For 11 aluminium-doped crystals, the distance to the site's neighbours and maximum gap near the Fermi level were calculated with PBE, using VASP 6.6.1, and the results are collected in the following table.

| crystal | crystal structure | defect | mean distance to neighbours (Å) | max. gap near the Fermi level (eV) |
|---|---|---|---|---|
| Zr2SiSnO8 | I-4m2 | Al-doped, cell of 48 atoms | 1.765 | 3.24 |
| MgZn4O5 | Cm | Al-doped, cell of 30 atoms | 1.811 | 1.12 |
| ZnF2 | rutile | Al-doped, cell of 24 atoms | 1.860 | 3.26 |
| SiO2 | P4_2/mnm | Al-doped, cell of 24 atoms | 1.872 | 5.07 |
| V2Zn3O8 | Cmce | Al-doped, cell of 26 atoms | 1.951 | 2.67 |
| SiGeSn2O8 | Cmm2 | Al-doped, cell of 24 atoms | 1.953 | 1.80 |
| Mg4SiSnO8 | F-43m | Al-doped, cell of 28 atoms | 1.989 | 2.59 |
| SiSnC2 | R3m | Al-doped, cell of 28 atoms | 2.085 | 1.10 |
| CdZnS2 | P-4m2 | Al-doped, cell of 32 atoms | 2.314 | 1.40 |
| ZnCdSeS | P3m1 | Al-doped, cell of 32 atoms | 2.400 | 0.93 |
| MgPb2SeS2 | Immm | Al-doped, cell of 30 atoms | 2.587 | 0.22 |

The distance to the site's neighbours is largest for Al-doped MgPb2SeS2, at 2.587 Å, and smallest for Al-doped Zr2SiSnO8, at 1.765 Å. A tendency can be seen in the table: a larger maximum gap near the Fermi level mostly comes with a smaller distance to the site's neighbours. An exception is Al-doped V2Zn3O8. Its maximum gap near the Fermi level of 2.67 eV exceeds the 1.12 eV of Al-doped MgZn4O5, but its distance to the site's neighbours, 1.951 Å, is larger than that of Al-doped MgZn4O5, 1.811 Å. Separating the 3 crystals that contain sulfur from the others gives mean distances to the site's neighbours of 2.434 Å and 1.911 Å, respectively.